# Distance to the site's neighbours, change in volume per atom and maximum gap near the Fermi level of antimony-doped crystals

Below are the distance to the site's neighbours, change in volume per atom and maximum gap near the Fermi level of 8 antimony-doped crystals. We calculated them with r2SCAN+D3(BJ), using VASP.

\begin{tabular}{lrrrrr}
\hline
crystal & crystal structure & defect & mean distance to neighbours (Å) & change in volume (\%) & max. gap near the Fermi level (eV) \\
\hline
MoSeS & P6\_3mc & Sb-doped, cell of 24 atoms & 2.7141 & 1.6 & 0.590 \\
In2SeS & Pm & Sb-doped, cell of 32 atoms & 2.7609 & 1.6 & 0.563 \\
W2SeS3 & P3m1 & Sb-doped, cell of 36 atoms & 2.7858 & 0.8 & 0.789 \\
Mo2TeSe2S & P3m1 & Sb-doped, cell of 24 atoms & 2.7346 & 0.6 & 0.335 \\
W3MoSe8 & P-6m2 & Sb-doped, cell of 36 atoms & 2.7382 & 0.5 & 0.743 \\
WMo3Se4S4 & R3m & Sb-doped, cell of 24 atoms & 2.7362 & 0.2 & 0.525 \\
GaInTeSe & R3m & Sb-doped, cell of 28 atoms & 2.6106 & -0.9 & 0.641 \\
Bi2Te3 & R-3m & Sb-doped, cell of 35 atoms & 3.0181 & -1.5 & 0.550 \\
\hline
\end{tabular}

There is no clear link between change in volume per atom and maximum gap near the Fermi level in this table. The maximum gap near the Fermi level ranges from 0.335 eV for Sb-doped Mo2TeSe2S to 0.789 eV for Sb-doped W2SeS3. Take the averages. The 3 crystals that contain tungsten come to 0.686 eV in maximum gap near the Fermi level, and the rest to 0.536 eV.